## Calculated band gaps of crystals that contain lanthanum

The table lists the band gaps of 11 crystals that contain lanthanum, which we calculate with PBEsol+D3(BJ) in GPAW. We first relax all structures with PBEsol and then run the calculations on them. We compute the mean atomic mass from the formula rather than from the simulations.

```
crystal               structure  mean atomic mass (u)  band gap (eV)
KLaZnH6                    P3m1                 27.72            1.3
NaLaMg4P4                  P2/m                 38.30            0.9
LaAlO3         cubic perovskite                 42.78            3.4
La2O3                     P-3m1                 65.16            3.8
Cs2LaAgCl6                Fm-3m                 72.53            3.6
La2Mg5Cd3                  C222                 73.66            0.0
NaLaMg4Bi4                 P2/m                109.50            0.5
LaAuBiSb                   Pmm2                166.66            0.0
LaCeAu2Bi2Sb2              Pmm2                166.81            0.0
La2Au4HgGe                 R-3m                167.37            0.0
BaLaAu10                   Pmmm                187.16            0.0
```

The table shows a tendency for the band gap to decrease as the mean atomic mass increases. A case that does not fit is the comparison of La2O3 (mean atomic mass 65.16 u, band gap 3.8 eV) with KLaZnH6 (mean atomic mass 27.72 u, band gap 1.3 eV), where the higher mean atomic mass is accompanied by a larger band gap. For the 4 crystals that contain gold, the mean band gap is 0.0 eV, compared with 1.9 eV for the rest.

We do not establish here that all of these crystals can be made. Some of them exist only on paper.